### Crystals of space group R3: maximum atomic spin moment, density and mean nearest-neighbour distance

This table holds calculated maximum atomic spin moment, density and mean nearest-neighbour distance for 7 crystals of space group R3. The method is PBE, the program VASP 6.6.1. The mean atomic mass follows directly from each formula.

```
crystal,mean atomic mass (u),max. spin moment of an atom (μB),density (g/cm³),mean nearest-neighbour distance (Å)
ZrTiMn2O6,34.5,4.42,4.9,2.0038
TiMn2SnO6,37.2,4.38,5.4,2.0110
Ti2FeCoO6,30.7,3.68,4.9,1.9224
SrCrFeAsO6,36.6,3.67,4.8,1.8998
ZrTiNi2O6,35.2,1.55,5.4,1.9809
Li2NbOsO6,39.3,1.51,6.2,1.9734
Ni2CuTeO6,40.5,1.45,6.2,2.0016
```

The mean atomic mass mostly falls as the maximum atomic spin moment rises: a larger maximum atomic spin moment tends to mean a lower mean atomic mass. Against this tendency, TiMn2SnO6 has a larger maximum atomic spin moment than ZrTiNi2O6 (4.38 μB against 1.55 μB) and yet a higher mean atomic mass (37.2 u against 35.2 u). ZrTiMn2O6 has the largest maximum atomic spin moment, 4.42 μB, and Ni2CuTeO6 the smallest, 1.45 μB. Averaged over the 4 crystals that contain titanium, the maximum atomic spin moment is 3.51 μB, against 2.21 μB for the others.